This table holds calculated distance to the site's neighbours and substitution energy for 14 lead-doped crystals. The calculations used PBE as implemented in the unnamed code.

| crystal | crystal structure | defect | mean distance to neighbours (Å) | substitution energy (eV) |
|---|---|---|---|---|
| GaInN2 | R3m | Pb-doped, cell of 28 atoms | 2.303 | 2.56 |
| Bi3SbTe6 | – | Pb-doped, sheet, cell of 20 atoms | 3.224 | 0.36 |
| Al2In3N5 | R3m | Pb-doped, cell of 40 atoms | 2.248 | 2.14 |
| Ti2TaVSi4 | Pmm2 | Pb-doped, cell of 32 atoms | 2.965 | 2.88 |
| InCuSe2 | I-42d | Pb-doped, cell of 32 atoms | 2.852 | 0.89 |
| Cs3Sb2Br9 | P-3m1 | Pb-doped, cell of 28 atoms | 2.966 | 0.17 |
| Ni2CuSn | Amm2 | Pb-doped, cell of 32 atoms | 2.730 | 1.17 |
| ZnSnF6 | Pm | Pb-doped, cell of 32 atoms | 2.136 | 2.67 |
| GaInSbAs | Pmm2 | Pb-doped, cell of 32 atoms | 2.900 | 0.90 |
| TiNb3N4 | Imm2 | Pb-doped, cell of 32 atoms | 2.441 | 7.26 |
| Ti5SnN6 | C2/m | Pb-doped, cell of 24 atoms | 2.672 | 6.55 |
| Li2Mg | Cmcm | Pb-doped, cell of 36 atoms | 3.135 | -1.13 |
| Ti2Br3Cl3 | – | Pb-doped, sheet, cell of 32 atoms | 2.923 | 1.45 |
| GaInTe2 | – | Pb-doped, sheet, cell of 36 atoms | 3.042 | 0.86 |

Pb-doped TiNb3N4 has the highest substitution energy in the table (7.26 eV), and Pb-doped Li2Mg has the lowest substitution energy (-1.13 eV). Where the substitution energy is higher, the distance to the site's neighbours is usually smaller. One case against the trend: for Pb-doped Ti2TaVSi4 the substitution energy is 2.88 eV and the distance to the site's neighbours is 2.965 Å, for Pb-doped Ni2CuSn the substitution energy is 1.17 eV and the distance to the site's neighbours is 2.730 Å. The higher substitution energy here comes with the larger distance to the site's neighbours. The mean substitution energy is 4.63 eV among the 4 crystals that contain nitrogen and 1.02 eV among the others.